Crystals of space group P3m1: density, formation energy and mean nearest-neighbour distance

Calculations with UPET 0.3.1 at the PET-OMat-S level furnish the density, formation energy and mean nearest-neighbour distance of the 11 crystals of space group P3m1 collected in the following table. The mean atomic mass requires no calculation, being determined by the composition.

```
crystal     density (g/cm³)  mean atomic mass (u)  formation energy (eV/atom)  mean nearest-neighbour distance (Å)
Ag2AuSb               10.91                   134                       0.109                                2.936
Zn2CdHgSe4             5.86                    95                      -0.530                                2.543
Sn3C                   6.33                    92                       0.527                                2.390
TaNbP2                 7.22                    84                      -0.097                                2.452
SiGe3Sn2               4.92                    81                       0.080                                2.549
MnNiTeSe               7.08                    80                      -0.224                                2.617
Si2Ge5Sn               4.59                    67                       0.059                                2.471
ZrHfMo4N6              9.51                    61                      -0.742                                2.199
Ta2V3CN4               9.97                    58                      -0.988                                2.119
CoNiSi                 7.50                    49                      -0.446                                2.327
Al4GaB7N12             3.66                    18                      -0.909                                1.627
```

The formation energy and the mean atomic mass broadly rise together: where the one is higher, the other is usually higher as well. Compare Si2Ge5Sn with Zn2CdHgSe4. With 0.059 eV/atom against -0.530 eV/atom, Si2Ge5Sn has a higher formation energy, yet its mean atomic mass of 67 u is lower than the 95 u of Zn2CdHgSe4. Those crystals that contain nitrogen, 3 in number, average -0.880 eV/atom in formation energy, whereas the rest average -0.065 eV/atom. The formation energy is highest for Sn3C, with 0.527 eV/atom, and lowest for Ta2V3CN4, with -0.988 eV/atom.